This table holds calculated mean nearest-neighbour distance, density and formation energy for 12 crystals that contain platinum. I ran the calculations in UPET at the PET-OMAD-S level.

```
crystal,structure,mean nearest-neighbour distance (Å),density (g/cm³),formation energy (eV/atom)
Zn2Cd3Pt3,Pmm2,2.775,13.6,-0.229
PtGeTeSe,P4/mmm,2.747,9.5,-0.136
Pt2Ir2WMo3,Pmm2,2.723,17.5,-0.334
Pt2Sn3,P6_3/mmc,2.720,11.6,-0.526
TaAgPtRu,F-43m,2.720,15.7,-0.095
CuPt3,Cmmm,2.715,19.0,-0.117
Pt2IrTe6,C2/m,2.671,10.2,-0.344
PdPtTe2,P2_1/m,2.617,10.4,-0.275
PtSe2,Pa-3,2.543,10.1,-0.235
Cu2Pt,P-3m1,2.536,13.9,-0.094
PtSi,rock salt,2.494,11.9,-0.355
Pt4Te3S,I-42m,2.469,10.3,-0.150
```

In this table the largest mean nearest-neighbour distance belongs to Zn2Cd3Pt3, with 2.775 Å, and the smallest mean nearest-neighbour distance to Pt4Te3S, with 2.469 Å. I see no clear relation between the density and the mean nearest-neighbour distance in this table.